**Calculated formation energy, density and density of states near the Fermi level of crystals that contain silicon**

For a first look at crystals that contain silicon, the table shows the formation energy, density and density of states near the Fermi level of 11 of them, as calculated with MS-PBEl in VASP 6.6.1. One column is different from the rest: the mean atomic mass follows from the formula and is not a calculated result.

| crystal | formation energy (eV/atom) | density (g/cm³) | mean atomic mass (u) | DOS within 0.2 eV of the Fermi level (states/eV per atom) |
|---|---|---|---|---|
| Nb2PtSi2 (Immm) | -0.7371 | 9.544 | 87 | 0.338 |
| Nb2NiSi2 (Immm) | -0.7034 | 7.070 | 60 | 0.274 |
| Ti2VSi2 (P4/mbm) | -0.6792 | 4.619 | 41 | 0.509 |
| Ti2WSi2 (P4/mbm) | -0.6312 | 7.560 | 67 | 0.386 |
| Ir3Si2 (P-3m1) | -0.5810 | 15.033 | 127 | 0.199 |
| Pt3Si2 (P-3m1) | -0.5109 | 13.587 | 128 | 0.378 |
| Pd3Si2 (P-3m1) | -0.5023 | 8.392 | 75 | 0.484 |
| Nb2CuSi2 (Immm) | -0.4929 | 7.000 | 61 | 0.435 |
| TaNi2Si2 (I4/mmm) | -0.4565 | 9.305 | 71 | 0.473 |
| Ru3Si2 (P-3m1) | -0.2848 | 8.639 | 72 | 1.013 |
| MnSi (CsCl type) | -0.2302 | 6.492 | 42 | 0.954 |

Of all the crystals in the table, Ru3Si2 has the highest density of states near the Fermi level, 1.013 states/eV per atom, and Ir3Si2 has the lowest, 0.199 states/eV per atom. There is a tendency here: a higher formation energy usually goes along with a higher density of states near the Fermi level. Here is one case that does not fit: the formation energy is -0.5109 eV/atom for Pt3Si2 and -0.6792 eV/atom for Ti2VSi2, while the density of states near the Fermi level is 0.378 states/eV per atom for Pt3Si2 and 0.509 states/eV per atom for Ti2VSi2, so Pt3Si2 has the lower density of states near the Fermi level of the two.